The values in this table are calculated band gaps for 10 crystals that contain sodium, obtained with PW91 as implemented in FLEUR MaX-R8.1. Structures used here come from an earlier relaxation with PBE. The mean atomic mass is not a calculated result but follows from the formula.

```
crystal	structure	mean atomic mass (u)	band gap (eV)
Na6CO	P-6m2	20.7	0.000
Na6GeO	P-6m2	28.3	0.000
NaNbO3	R3m	32.8	2.442
NaTiS2	R-3m	33.7	0.000
Na4IrO4	I4/m	38.7	0.432
KNaTa2O6	P4/mmm	52.0	2.235
Na2BiSbSeS3	Imm2	69.0	0.367
Ba2NaLiSb2	P-62m	91.4	0.790
NaSrInHg	P4/nmm	106.5	0.000
NaHg2	P6/mmm	141.4	0.000
```

No clear connection between the mean atomic mass and the band gap appears in these data.